Each of the 13 crystals that contain ruthenium below appears with its elastic constant C11, volume per atom and shear modulus. The values come from calculations with r2SCAN+rVV10 in VASP.

| crystal | C11 (GPa) | volume per atom (Å³) | shear modulus (GPa) |
|---|---|---|---|
| AlRu (CsCl type) | 356.8 | 13.23 | 120.9 |
| TiRu (CsCl type) | 472.5 | 14.39 | 123.0 |
| AlRu2W (Heusler) | 284.7 | 14.08 | 41.8 |
| TaAlRu2 (Heusler) | 478.5 | 14.48 | 152.1 |
| Ru3Mo (Cu3Au type) | 475.5 | 13.98 | 175.4 |
| Al2Ru (antifluorite) | 199.6 | 16.36 | 45.0 |
| HfRu (CsCl type) | 421.8 | 16.66 | 112.0 |
| TiAlRu2 (Heusler) | 371.8 | 13.81 | 103.2 |
| Al2Ru (I4/mmm) | 330.9 | 13.66 | 139.5 |
| NbRu3 (Cu3Au type) | 416.9 | 14.45 | 139.5 |
| Ru3W (Cu3Au type) | 502.9 | 14.06 | 187.0 |
| TaRu3 (Cu3Au type) | 427.4 | 14.49 | 140.3 |
| AlRu2Mo (Heusler) | 363.9 | 14.00 | 99.7 |

The shear modulus and the elastic constant C11 mostly rise together in this table. One exception involves Al2Ru (I4/mmm) and HfRu. Although Al2Ru (I4/mmm) has the higher shear modulus, with 139.5 GPa against 112.0 GPa, its elastic constant C11 of 330.9 GPa is lower than that of HfRu, 421.8 GPa. The comparison of AlRu with TiAlRu2 gives a further counterexample. Here AlRu has the higher shear modulus (120.9 GPa against 103.2 GPa), and its elastic constant C11 nonetheless is lower (356.8 GPa against 371.8 GPa). A mean elastic constant C11 of 340.9 GPa characterizes the 7 crystals that contain aluminium, while the remaining crystals average 452.8 GPa. The elastic constant C11 ranges from 199.6 GPa for Al2Ru (antifluorite) to 502.9 GPa for Ru3W.